Listed below are 11 crystals of two elements with their formation energy and volume per atom, as obtained from PBEsol calculations in VASP. The mean atomic mass derives from the composition alone and was not part of the calculations.

\begin{tabular}{lrrrr}
\hline
crystal & structure & formation energy (eV/atom) & mean atomic mass (u) & volume per atom (Å³) \\
\hline
WAs2 & I4/mmm & 0.18 & 111 & 17.71 \\
Ni5Ge3 & Cmmm & -0.30 & 64 & 11.66 \\
InTe & P6\_3/mmc & -0.17 & 121 & 36.17 \\
CuH & wurtzite & 0.08 & 32 & 7.72 \\
La4Bi3 & I-43d & -0.96 & 169 & 32.89 \\
Cr3Ga & Pm-3n & -0.08 & 56 & 11.65 \\
CdAg2 & P6\_3/mmc & 0.05 & 109 & 18.75 \\
GdB6 & Pm-3m & -0.46 & 32 & 9.77 \\
Ge2Sn & P3m1 & 0.07 & 88 & 26.69 \\
Mn2Mo & P6\_3/mmc & -0.12 & 69 & 11.96 \\
SbTe & P-3m1 & -0.10 & 125 & 31.07 \\
\hline
\end{tabular}

Of all entries, WAs2 has the highest formation energy, 0.18 eV/atom, and La4Bi3 the lowest formation energy, −0.96 eV/atom. In this set, the formation energy shows no clear dependence on the volume per atom.